### Crystals with the cubic perovskite structure: computed lattice parameter a, formation energy and density of states near the Fermi level

Each row is one of 10 crystals with the cubic perovskite structure. The columns hold the lattice parameter a, formation energy and density of states near the Fermi level. We calculated them in VASP with LDA.

```
crystal  a (Å)  formation energy (eV/atom)  DOS within 0.2 eV of the Fermi level (states/eV per atom)
SrGeS3    4.72                     -0.9213                                                      0.456
NaMoC3    4.06                      1.5968                                                      0.687
CaMnO3    3.68                     -2.5846                                                      0.420
SrNbO3    3.99                     -3.1757                                                      0.233
AlInO3    3.65                     -2.2481                                                      0.248
AlGaO3    3.60                     -1.9403                                                      0.400
NaMoSe3   4.91                     -0.2530                                                      0.707
SrRuO3    3.87                     -2.1883                                                      0.729
MgNbO3    3.97                     -2.4325                                                      0.281
SrGeSe3   4.99                     -0.7003                                                      0.494
```

Of all crystals here, SrRuO3 has the highest density of states near the Fermi level: 0.729 states/eV per atom. SrNbO3 has the lowest density of states near the Fermi level: 0.233 states/eV per atom. Compare the density of states near the Fermi level with the formation energy. On the whole, a higher density of states near the Fermi level comes with a higher formation energy. Compare SrRuO3 with SrGeSe3. The density of states near the Fermi level is 0.729 states/eV per atom for SrRuO3 and 0.494 states/eV per atom for SrGeSe3. By the tendency, you would expect the opposite of what we find: the formation energy of SrRuO3 is lower, -2.1883 eV/atom against -0.7003 eV/atom. Among the crystals that contain oxygen, 6 in all, the mean density of states near the Fermi level is 0.385 states/eV per atom. Among the others it is 0.586 states/eV per atom.